Table 1 lists the volume per atom and elastic constant C44 of 14 crystals that contain aluminium, calculated at the PET-OMat-S level with UPET.

| crystal | volume per atom (Å³) | C44 (GPa) |
|---|---|---|
| VAl3O6 (R3) | 9.254 | 105 |
| Al2CoRh (P4/mmm) | 12.587 | 118 |
| AlPtMo6 (Pm-3) | 15.532 | 74 |
| Al2CdSe4 (spinel) | 23.557 | 42 |
| Zr3Ta2Al (R32) | 20.228 | 24 |
| MnAl2Si (P6_3/mmc) | 13.806 | 70 |
| Sc5AlN6 (P31m) | 13.057 | 125 |
| Al2Pt (I4/mcm) | 16.395 | 22 |
| Al4GaP5 (I-4) | 20.886 | 61 |
| Ti5Al10Co (P4mm) | 15.464 | 89 |
| HfAlCu (half-Heusler) | 17.878 | 55 |
| Al2PdGe2 (P-3m1) | 18.363 | 11 |
| YAl2 (cubic Laves) | 20.364 | 58 |
| ZnAl3Ni4 (P4/mmm) | 12.015 | 114 |

Across the table, elastic constant C44 and volume per atom broadly move in opposite directions. One departure from this trend involves Al4GaP5 and Al2Pt: although the elastic constant C44 of Al4GaP5 is higher (61 GPa versus 22 GPa), its volume per atom, 20.886 Å³, is larger than that of Al2Pt, 16.395 Å³. A further exception is Al2CdSe4 compared with Al2PdGe2: its elastic constant C44 is higher (42 GPa against 11 GPa), yet its volume per atom is larger (23.557 Å³ against 18.363 Å³). Of all entries, Sc5AlN6 has the highest elastic constant C44 (125 GPa) and Al2PdGe2 the lowest (11 GPa).